Calculations with revPBE in SIESTA supplied the formation energy, band gap and lattice parameter a shown here for 9 crystals of space group P-43m. Values of mean atomic mass follow from the formula alone.

```
crystal   formation energy (eV/atom)  band gap (eV)  a (Å)  mean atomic mass (u)
AlBi3N4                        0.498            0.0  5.343                  88.7
CuAg3Cl4                      −0.507            0.7  5.962                  66.1
Hf3SnO8                       −2.806            3.5  5.173                  65.2
ZrHf3O8                       −3.302            4.3  5.151                  62.9
Hf3TiO8                       −3.228            3.3  5.112                  59.3
Hf3SiO8                       −3.102            4.2  5.055                  57.6
Cu3AgCl4                      −0.448            0.8  5.661                  55.0
AlIn3N4                       −0.225            0.4  4.927                  53.4
Y3AlN4                        −1.363            0.7  5.087                  43.7
```

At 5.962 Å, the lattice parameter a of CuAg3Cl4 is the largest listed. AlIn3N4 sits at the other end with 4.927 Å. Crystals with a larger lattice parameter a mostly have a higher mean atomic mass as well, though not without exceptions. For Cu3AgCl4 (lattice parameter a 5.661 Å, mean atomic mass 55.0 u) and ZrHf3O8 (lattice parameter a 5.151 Å, mean atomic mass 62.9 u), the tendency fails: the larger lattice parameter a belongs to Cu3AgCl4, yet its mean atomic mass is lower.